Here are the distance to the site's neighbours, change in volume per atom and maximum gap near the Fermi level I got for 8 germanium-doped crystals. All values were calculated in the unnamed code with r2SCAN.

```
crystal	crystal structure	defect	mean distance to neighbours (Å)	change in volume (%)	max. gap near the Fermi level (eV)
Sc2InN3	Immm	Ge-doped, cell of 30 atoms	2.53	5.817	0.23
GaN	wurtzite	Ge-doped, cell of 36 atoms	1.90	1.037	2.18
AlIn3P4	P-43m	Ge-doped, cell of 32 atoms	2.45	0.869	1.21
GaInAsP	R3m	Ge-doped, cell of 28 atoms	2.52	0.905	0.50
InP	zinc blende	Ge-doped, cell of 54 atoms	2.43	-0.251	0.71
Zn2Si2As3P	C2	Ge-doped, cell of 32 atoms	2.40	0.978	1.15
PtS	P4_2/mmc	Ge-doped, cell of 32 atoms	2.38	0.711	0.28
Ba2In2O5	Ima2	Ge-doped, cell of 36 atoms	1.98	-2.519	1.32
```

The distance to the site's neighbours and the maximum gap near the Fermi level tended to move in opposite directions: where the distance to the site's neighbours was larger, the maximum gap near the Fermi level was mostly smaller. This did not hold for Ge-doped AlIn3P4 compared with Ge-doped PtS. With a larger distance to the site's neighbours of 2.45 Å against 2.38 Å, Ge-doped AlIn3P4 still had a larger maximum gap near the Fermi level, 1.21 eV against 0.28 eV. Ge-doped Zn2Si2As3P and Ge-doped PtS had nearly the same distance to the site's neighbours (2.40 Å and 2.38 Å) but clearly different maximum gap near the Fermi level: 1.15 eV against 0.28 eV.